**Results for crystals of space group P2_13 that contain germanium: density, formation energy and lattice parameter a**

We report the density, formation energy and lattice parameter a of 8 crystals of space group P2_13 that contain germanium. All values were computed with PBEsol in VASP.

```
crystal,density (g/cm³),formation energy (eV/atom),a (Å)
CoGe,9.2,-0.3049,4.568
FeGe,8.8,-0.2048,4.599
CrGe,8.0,-0.0495,4.700
RuGe,10.2,-0.3117,4.836
RhGe,10.2,-0.5523,4.845
ReGe,14.7,0.0823,4.886
MoGe,9.3,-0.1759,4.946
WGe,14.0,0.0481,4.954
```

WGe has the largest lattice parameter a in the table, at 4.954 Å. CoGe has the smallest, at 4.568 Å. We observe a positive trend between the density and the lattice parameter a. Exceptions may occur.

CoGe and CrGe form an exception. CoGe leads in density, with 9.2 g/cm³ against 8.0 g/cm³. Its lattice parameter a is smaller nonetheless, with 4.568 Å against 4.700 Å. Moving one element down its group gives CrGe 4.700 Å, MoGe 4.946 Å, WGe 4.954 Å. The lattice parameter a increases steadily.